# Density of states near the Fermi level and work function of films that contain gold

For 6 films that contain gold, the table gives the density of states near the Fermi level and work function as calculated with PBEsol in GPAW. Structures were not relaxed with the method used here but earlier, with PBE.

| crystal | crystal structure | film | DOS within 0.2 eV of the Fermi level (states/eV per atom) | work function (eV) |
|---|---|---|---|---|
| AuPdSn2(10-10) | – | 15 Å, Sn at the surface | 0.456 | 4.3 |
| Cu3AuSn4(10-10) | P-3m1 | 3.7 Å | 0.520 | 4.4 |
| YAuSn(10-10) | – | 8 Å, Sn at the surface | 0.533 | 4.6 |
| CoAuSi4(11-20) | R-3m | 7.8 Å | 0.403 | 4.8 |
| Ta2Au(001) | – | 10 Å, Au at the surface | 0.938 | 5.1 |
| CoAu4(311) | – | 12 Å, Co at the surface | 1.000 | 5.2 |

Looking at the density of states near the Fermi level column, the highest value belongs to CoAu4(311) (1.000 states/eV per atom) and the lowest to CoAuSi4(11-20) (0.403 states/eV per atom). On the whole, the work function is larger where the density of states near the Fermi level is higher. The tendency does not hold for Cu3AuSn4(10-10) and CoAuSi4(11-20): Cu3AuSn4(10-10) has the higher density of states near the Fermi level, 0.520 states/eV per atom against 0.403 states/eV per atom, but a smaller work function, 4.4 eV against 4.8 eV. A mean density of states near the Fermi level of 0.503 states/eV per atom is found for the 3 crystals that contain tin, and one of 0.780 states/eV per atom for the others.